## Results for crystals that contain tin: volume per atom and formation energy

We calculated the volume per atom and formation energy of 8 crystals that contain tin with SCAN, using VASP. The results are collected in the table. The mean atomic mass in the table was taken from the formula, not calculated.

| crystal | mean atomic mass (u) | volume per atom (Å³) | formation energy (eV/atom) |
|---|---|---|---|
| Si5Sn3 (Cm) | 62 | 24.99 | 0.24 |
| Si3Ge2Sn3 (Cm) | 73 | 25.96 | 0.21 |
| Si5Sn3 (Cmm2) | 62 | 25.02 | 0.18 |
| MgSnN2 (R3m) | 43 | 14.03 | -0.39 |
| Sn4PbS5 (I4/mmm) | 84 | 24.84 | -0.43 |
| MgSnO3 (cubic perovskite) | 38 | 12.59 | -1.68 |
| SnSiO4 (Pmmm) | 35 | 10.02 | -2.19 |
| Sr2ZrSnO6 (I4/m) | 48 | 13.58 | -3.11 |

The volume per atom ranged from 10.02 Å³ for SnSiO4 to 25.96 Å³ for Si3Ge2Sn3. There was a general trend in the table for the volume per atom to be larger when the formation energy was higher. Si5Sn3 (Cm) and Si3Ge2Sn3 went against the tendency. The formation energy was higher for Si5Sn3 (Cm) (0.24 eV/atom) than for Si3Ge2Sn3 (0.21 eV/atom), while the volume per atom of Si5Sn3 (Cm) (24.99 Å³) was smaller than that of Si3Ge2Sn3 (25.96 Å³). For the 3 crystals that contain oxygen, the mean volume per atom came to 12.06 Å³, compared with 22.97 Å³ for the others.